This table contains 10 crystals that contain tin with their band gap, effective hole mass and effective electron mass, calculated with LDA in VASP. All structures had been relaxed beforehand using PBE. The mean atomic mass is not a calculated result. It follows from the chemical formula.

\begin{tabular}{lrrrr}
\hline
crystal & mean atomic mass (u) & band gap (eV) & hole mass (mₑ) & electron mass (mₑ) \\
\hline
Si3SnO8 (Immm) & 27.58 & 3.245 & 1.4 & 0.34 \\
Si4SnC5 (Imm2) & 29.11 & 0.900 & 0.6 & 0.30 \\
SnSiO4 (P6\_3) & 35.13 & 2.817 & 3.0 & 0.57 \\
Zn2SiSnN4 (Pc) & 41.70 & 1.230 & 0.5 & 0.18 \\
CaZr2SnO6 (Pmm2) & 43.72 & 2.820 & 1.4 & 0.65 \\
ZrHfSn2O8 (Cmm2) & 52.93 & 2.356 & 1.7 & 0.43 \\
K2SnPbCl6 (P4/mmm) & 61.68 & 1.196 & 0.1 & 0.22 \\
Sn3Se2O4 (C2) & 64.23 & 0.565 & 2.1 & 0.25 \\
SnC (P6\_3mc) & 65.36 & 0.714 & 0.2 & 0.07 \\
Cs2SnI3BrCl2 (Cm) & 101.78 & 0.595 & 0.8 & 0.35 \\
\hline
\end{tabular}

The largest value of effective hole mass belongs to SnSiO4 (3.0 mₑ), the smallest to K2SnPbCl6 (0.1 mₑ). The data show a general tendency for effective hole mass to increase as effective electron mass increases. One exception: effective electron mass is 0.35 mₑ for Cs2SnI3BrCl2 and 0.25 mₑ for Sn3Se2O4, while effective hole mass is 0.8 mₑ for Cs2SnI3BrCl2 and 2.1 mₑ for Sn3Se2O4, so the effective hole mass of Cs2SnI3BrCl2 is smaller despite its larger effective electron mass. The 5 crystals that contain oxygen have a mean effective hole mass of 1.9 mₑ. For the others, the mean is 0.4 mₑ.